# Values of density of states near the Fermi level, maximum atomic spin moment and degree of spin polarisation near the Fermi level calculated for crystals that contain platinum

Listed below are the density of states near the Fermi level, maximum atomic spin moment and degree of spin polarisation near the Fermi level of 8 crystals that contain platinum, as calculated with rVV10 using VASP. Mean atomic masses were obtained from the chemical formulas rather than from the calculations.

| crystal | structure | DOS within 0.2 eV of the Fermi level (states/eV per atom) | max. spin moment of an atom (μB) | mean atomic mass (u) | degree of spin polarisation (%) |
|---|---|---|---|---|---|
| CoNi2PtB2 | Fmm2 | 0.66 | 0.9 | 65.50 | 10.63 |
| Mn3Pt | Cu3Au type | 1.23 | 0.7 | 89.97 | 15.54 |
| FePtH4O4 | P2/m | 0.28 | 3.6 | 31.90 | 22.33 |
| FePt2 | P-3m1 | 0.83 | 3.0 | 148.67 | 37.24 |
| CrPtS4 | P2/m | 0.46 | 2.5 | 62.55 | 41.76 |
| VPtTe4 | P2/m | 0.62 | 1.6 | 126.07 | 47.62 |
| Pt2MoS6 | C2/m | 0.28 | 1.4 | 75.39 | 69.16 |
| VPtSnS6 | Cm | 0.45 | 1.1 | 61.90 | 83.42 |

Where the mean atomic mass is higher, the density of states near the Fermi level is mostly higher too. One deviation from the trend is found when Pt2MoS6 is compared with CrPtS4: with a higher mean atomic mass (75.39 u against 62.55 u), Pt2MoS6 nevertheless has a density of states near the Fermi level that is lower (0.28 states/eV per atom against 0.46 states/eV per atom). Averaged over the 3 crystals that contain sulfur, the density of states near the Fermi level is 0.40 states/eV per atom. For the other crystals, the average is 0.72 states/eV per atom.